Calculations with PET-OMat-S, performed in UPET 0.3.1, yield the mean nearest-neighbour distance, elastic constant C33 and formation energy of the 9 crystals that contain copper listed below.

| crystal | structure | mean nearest-neighbour distance (Å) | C33 (GPa) | formation energy (eV/atom) |
|---|---|---|---|---|
| CoCu3Ag | I4mm | 2.55 | 152.9 | 0.1480 |
| TiAlCu | I4mm | 2.61 | 162.1 | -0.2978 |
| CdCuS2 | R3m | 2.36 | 102.5 | -0.3240 |
| Ni3CuAu2Sn6 | P-3m1 | 2.61 | 163.4 | -0.2022 |
| TaCu6W | P4/mmm | 2.62 | 294.1 | 0.3179 |
| TiAl3Cu | P3m1 | 2.59 | 171.0 | -0.1389 |
| Fe5Cu4Pt | P4/mmm | 2.57 | 200.4 | 0.0907 |
| NiCu2Ag | P-3m1 | 2.54 | 217.7 | 0.1298 |
| CuPd2Sb | P3m1 | 2.64 | 176.3 | 0.0580 |

The highest formation energy in the table belongs to TaCu6W, with 0.3179 eV/atom, and the lowest to CdCuS2, with -0.3240 eV/atom. The elastic constant C33 and the formation energy tend to rise together across the table. The tendency does not hold for TiAl3Cu and CoCu3Ag. With an elastic constant C33 of 171.0 GPa, TiAl3Cu exceeds CoCu3Ag (152.9 GPa), but the formation energy of TiAl3Cu, -0.1389 eV/atom, is lower than that of CoCu3Ag, 0.1480 eV/atom.